Take 9 crystals that contain germanium. Their minimum direct gaps, as listed below, were obtained from LDA calculations in GPAW 26.7.0 with local orbitals. Before these calculations, the crystal structures had been relaxed. The method for that was rev-vdW-DF2. The mean atomic mass is given by the composition. The calculations do not produce it.

| crystal | structure | minimum direct gap (eV) | mean atomic mass (u) |
|---|---|---|---|
| GeSnTeSe | P2_1/m | 0.424 | 99.48 |
| InGe2SbSe5 | P3m1 | 0.501 | 86.30 |
| Ge3TeSeS | P3m1 | 0.526 | 76.09 |
| Y2Ge2Te5 | P-3m1 | 0.912 | 106.79 |
| Zn2GeTe3 | P3m1 | 0.993 | 97.70 |
| Ge2SeS | Pmc2_1 | 1.028 | 64.07 |
| GeSe2 | I-42d | 1.347 | 76.86 |
| CdGeO2 | Pnma | 1.968 | 54.26 |
| GeF2 | fluorite | 3.856 | 36.88 |

The minimum direct gap and the mean atomic mass tend to go opposite ways. A larger minimum direct gap usually comes with a lower mean atomic mass. There can be exceptions. Not every pair follows this. For Y2Ge2Te5, the minimum direct gap is 0.912 eV, above the 0.501 eV of InGe2SbSe5. But the mean atomic mass of Y2Ge2Te5 is 106.79 u, which is higher than the 86.30 u of InGe2SbSe5. In the table, GeF2 has the largest minimum direct gap. That value is 3.856 eV. At the other end sits GeSnTeSe, with 0.424 eV.